A comparison of net spin moment per atom, mean nearest-neighbour distance and band gap for crystals that contain oxygen

For this report, the net spin moment per atom, mean nearest-neighbour distance and band gap of 6 crystals that contain oxygen were calculated with PW91 using SIESTA 5.4.2, and the results are collected in the following table. The column for mean atomic mass follows from the formula alone and is therefore not a calculated result. Compared with measurements, band gaps obtained with PW91 are generally too small.

```
crystal            mean atomic mass (u)  net moment per atom (μB)  mean nearest-neighbour distance (Å)  band gap (eV)
SrLaFeO4 (Cmcm)                    49.5                       0.5                               2.1450            0.0
K2NiO2 (I4/mmm)                    33.8                       0.4                               2.1303            0.8
Li2ZrNiO4 (C2/m)                   28.5                       0.2                               2.0702            1.3
LiMnPO4 (Fdd2)                     22.4                       0.7                               1.7172            2.2
LiMnPO4 (Pnma)                     22.4                       0.7                               1.7287            2.4
ZnCuH4S2O10 (P-1)                  19.8                       0.1                               1.3994            0.5
```

Of all the crystals in the table, SrLaFeO4 has the largest mean nearest-neighbour distance at 2.1450 Å, while ZnCuH4S2O10 has the smallest mean nearest-neighbour distance at 1.3994 Å. The mean nearest-neighbour distance and the mean atomic mass appear to be linked, since a larger mean nearest-neighbour distance generally comes with a higher mean atomic mass in this set. With a mean nearest-neighbour distance of 2.1450 Å, SrLaFeO4 is very close to K2NiO2 at 2.1303 Å, yet the mean atomic mass of SrLaFeO4 is 49.5 u compared with 33.8 u for K2NiO2.